**Density and formation energy across crystals of space group R3m**

For 15 crystals of space group R3m, we calculated the density and formation energy with AM05 in SIESTA 5.4.2, and the results are gathered in the table below.

| crystal | density (g/cm³) | formation energy (eV/atom) |
|---|---|---|
| Sb3As | 6.45 | 0.004 |
| ZnSiBiP | 5.64 | 0.318 |
| ZrSi6Ge3C4 | 4.31 | 0.089 |
| Al4InSb4As | 4.43 | -0.129 |
| SrTiO3 | 5.12 | -3.304 |
| BaTiO3 | 6.01 | -3.264 |
| ZnGeN2 | 5.91 | -0.162 |
| LuYZn17 | 8.26 | -0.261 |
| Si6Ge3PbC4 | 5.12 | 0.180 |
| BiSb | 8.32 | -0.013 |
| K4HgAsP | 3.00 | -0.458 |
| Sr3LaTa3O12 | 7.65 | -3.190 |
| Cu3TeS3Cl | 4.71 | -0.155 |
| InTe3 | 6.82 | -0.027 |
| Ga4InSb4As | 5.42 | -0.140 |

In this table, the density and the formation energy show no clear relation to each other.

We should keep in mind that these results do not show whether each crystal can be made. Some are known only from calculations.